This entry gives volume per atom and band gap for 8 crystals of space group I-42m. The values come from PBE calculations in VASP 6.6.1.

| crystal | volume per atom (Å³) | band gap (eV) |
|---|---|---|
| K3NbO8 | 16.0 | 2.816 |
| ZnAg2SiS4 | 21.3 | 1.117 |
| ZnAl2Se4 | 24.7 | 1.956 |
| ZnGa2Se4 | 24.9 | 1.001 |
| GaHgSe2 | 25.9 | 0.205 |
| ZnCu2GeTe4 | 28.1 | 0.000 |
| ZnIn2Se4 | 28.5 | 0.827 |
| Al4BiSb2As | 29.1 | 0.644 |

There is a tendency here. Crystals with a larger band gap usually have a smaller volume per atom. Compare ZnIn2Se4 with GaHgSe2. ZnIn2Se4 has the larger band gap (0.827 eV against 0.205 eV), but its volume per atom is larger (28.5 Å³ against 25.9 Å³).

The largest band gap is that of K3NbO8, at 2.816 eV. The smallest band gap is that of ZnCu2GeTe4, at 0.000 eV. For ZnAl2Se4 1.956 eV, ZnGa2Se4 1.001 eV, ZnIn2Se4 0.827 eV, only one element differs, going down its group. Each step lowers the band gap.